Data set: crystals that contain zinc and their band gaps

The band gaps of 10 crystals that contain zinc are given below. These values come from calculations with HSE06 in VASP 6.6.1. All crystal structures had been optimized with PBE before the calculations. The mean atomic masses require no calculation. They are taken from the formulas.

| crystal | structure | band gap (eV) | mean atomic mass (u) |
|---|---|---|---|
| MgZnF4 | P-42_1m | 7.102 | 27.6 |
| Mg2Zn3S5 | R3m | 3.476 | 40.5 |
| MgZn3O4 | Pmm2 | 2.833 | 35.6 |
| MnZnTe2 | Cm | 2.171 | 93.9 |
| Zn2Cd6Se5S3 | Cm | 1.713 | 81.0 |
| Mg2ZnN2 | P-3m1 | 1.675 | 28.4 |
| ZnSnTeSe | P3m1 | 0.918 | 97.7 |
| Zn2HgSn3P6 | P-4m2 | 0.755 | 72.8 |
| ZnSnN2 | R3m | 0.000 | 53.0 |
| ZnSiN2 | P-6m2 | 0.000 | 30.4 |

Sorting by the band gap does not put the mean atomic mass in any clear order. The two quantities appear unrelated here. Some crystals here contain magnesium, namely 4 of them. Their band gap averages 3.772 eV. The rest average 0.926 eV.